The table lists the defect formation energy and maximum shift of a host atom of 13 point defects in crystals that contain cadmium, calculated with SevenNet-0+D3(BJ) in SevenNet 0.13.0.

| crystal | crystal structure | defect | defect formation energy (eV) | max. shift of a host atom (Å) |
|---|---|---|---|---|
| MgZn2CdS4 | P3m1 | F interstitial, +1.5% biaxial strain in the (0001) plane, cell of 33 atoms | −2.500 | 0.248 |
| Al2CdSnO6 | P-3m1 | Li interstitial, cell of 31 atoms | −2.416 | 2.194 |
| CdF2 | fluorite | F vacancy, cell of 23 atoms | −0.080 | 0.175 |
| CdPtF6 | R-3 | F interstitial, cell of 33 atoms | 0.079 | 1.136 |
| ZnCdSn2O6 | R3 | Sn-on-Zn antisite, cell of 40 atoms | 0.585 | 0.147 |
| MgCd3O4 | P-43m | Cd interstitial, cell of 33 atoms | 1.827 | 2.374 |
| MgCd4Te2Se3 | Cm | Te vacancy (next to 4 Cd), cell of 29 atoms | 2.211 | 0.944 |
| ZnCdSe2 | Pmc2_1 | Cd vacancy, cell of 31 atoms | 2.221 | 0.349 |
| Zn4CdS5 | R3m | Zn vacancy (site 4 of 4), cell of 29 atoms | 3.448 | 0.141 |
| CaCdSi2O6 | C2/c | Cd-on-Ca antisite, cell of 40 atoms | 4.640 | 0.112 |
| MgZn4CdO6 | P3m1 | Zn vacancy (site 2 of 4), cell of 35 atoms | 5.304 | 0.386 |
| Al2CdS4 | I-4 | Al vacancy (site 1 of 2), cell of 34 atoms | 5.427 | 0.844 |
| Zn3CdO4 | P3m1 | Zn vacancy (site 1 of 3), cell of 31 atoms | 5.745 | 0.222 |

The maximum shift of a host atom ranges from 0.112 Å for the Cd-on-Ca antisite in CaCdSi2O6 to 2.374 Å for the Cd interstitial in MgCd3O4. Between maximum shift of a host atom and defect formation energy, the values in the table reveal no clear connection. The mean maximum shift of a host atom is 0.249 Å for the 6 crystals that contain zinc and 1.111 Å for the others.

The defects are neutral, and their energies refer to atoms exchanged with the pure elements.